Minimum direct gaps across crystals that contain magnesium

Using Elk with WC, we calculated the minimum direct gaps of 6 crystals that contain magnesium. The table summarises these values. All structures had first been relaxed with HSE06, and the calculations were then done on those structures. The mean atomic mass follows from the formula and does not depend on the calculations.

\begin{tabular}{lrr}
\hline
crystal & mean atomic mass (u) & minimum direct gap (eV) \\
\hline
Mg3PN (Pm-3m) & 23.58 & 1.7 \\
Mg6SeS5 (P-62m) & 32.09 & 3.2 \\
Mg3AsN (Pm-3m) & 32.37 & 1.5 \\
Mg3SbN (Pm-3m) & 41.74 & 1.0 \\
MgSiAs2 (I-42d) & 50.56 & 1.1 \\
Mg2SiSnAs4 (I-4) & 61.89 & 1.0 \\
\hline
\end{tabular}

Consider Mg3PN 1.7 eV, Mg3AsN 1.5 eV, Mg3SbN 1.0 eV. Here a single element is replaced by the one below it in the same group, and each time the minimum direct gap decreases. Crystals with a higher mean atomic mass mostly have a smaller minimum direct gap, although this is a tendency rather than a strict rule. Compare Mg6SeS5 with Mg3PN. Although the mean atomic mass of Mg6SeS5 (32.09 u) is higher than that of Mg3PN (23.58 u), the minimum direct gap of Mg6SeS5 (3.2 eV) is larger than that of Mg3PN (1.7 eV). Mg6SeS5 and Mg3AsN have nearly the same mean atomic mass (32.09 u and 32.37 u), yet their values of minimum direct gap differ clearly: 3.2 eV against 1.5 eV. The 3 crystals that contain arsenic have a mean minimum direct gap of 1.2 eV, while the others have a mean of 2.0 eV.